Magnesium-doped crystals: substitution energy, distance to the site's neighbours and change in volume per atom

This entry covers 7 magnesium-doped crystals. Their substitution energy, distance to the site's neighbours and change in volume per atom were calculated with SevenNet-l3i5+D3(BJ), using SevenNet.

| crystal | crystal structure | defect | substitution energy (eV) | mean distance to neighbours (Å) | change in volume (%) |
|---|---|---|---|---|---|
| LaLuY2O6 | P3m1 | Mg-doped, cell of 40 atoms | 4.548 | 2.4174 | -0.3 |
| GaAlN2 | R3m | Mg-doped, cell of 28 atoms | 2.550 | 2.0640 | 1.7 |
| SrCO3 | R-3c | Mg-doped, cell of 40 atoms | 1.777 | 2.1842 | -5.4 |
| Al2GaInN4 | Pm | Mg-doped, cell of 32 atoms | 0.663 | 2.0400 | 1.2 |
| Ga2InN3 | P6_3mc | Mg-doped, cell of 36 atoms | 0.009 | 2.0992 | 0.7 |
| Na2O | antifluorite | Mg-doped, cell of 48 atoms | -1.443 | 2.0975 | -0.1 |
| Cs2AgBiBr6 | Fm-3m | Mg-doped, cell of 40 atoms | -1.726 | 2.7125 | -2.6 |

Mg-doped Cs2AgBiBr6 has the largest distance to the site's neighbours in the table, at 2.7125 Å. Mg-doped Al2GaInN4 has the smallest, at 2.0400 Å. A larger distance to the site's neighbours usually goes with a smaller change in volume per atom here. This is a tendency, not a strict rule. Compare Mg-doped LaLuY2O6 with Mg-doped SrCO3. The distance to the site's neighbours of Mg-doped LaLuY2O6 is larger, at 2.4174 Å versus 2.1842 Å. Its change in volume per atom, at -0.3 % versus -5.4 %, is larger all the same. The 3 crystals that contain gallium have a mean distance to the site's neighbours of 2.0677 Å. The others have a mean of 2.3529 Å. The energies given are for neutral defects. Atoms are taken from or returned to the pure elements.